Using LAK in VASP, we obtained the minimum direct gaps of 10 crystals that contain oxygen. The table shows them. The crystal structures were relaxed with LDA beforehand. The mean atomic mass follows directly from the composition. It is not computed.

```
crystal,structure,mean atomic mass (u),minimum direct gap (eV)
HfO2,rutile,70,4.78
Sr2HfPbO6,Fm-3m,66,3.77
Sr2HfPbO6,Amm2,66,2.21
BaSrO2,R-3m,64,2.93
Ta2O5,I4/mmm,63,2.34
ScIn3O6,R3,49,3.35
BaSrZrTiO6,Pmmm,46,3.13
Sr2TiSnO6,P4/mmm,44,3.09
Na2TaNbO6,P4/mmm,42,2.77
AlInO3,R3c,38,3.63
```

The minimum direct gap ranges from 2.21 eV for Sr2HfPbO6 (Amm2) to 4.78 eV for HfO2. Here, knowing the minimum direct gap says little about the mean atomic mass.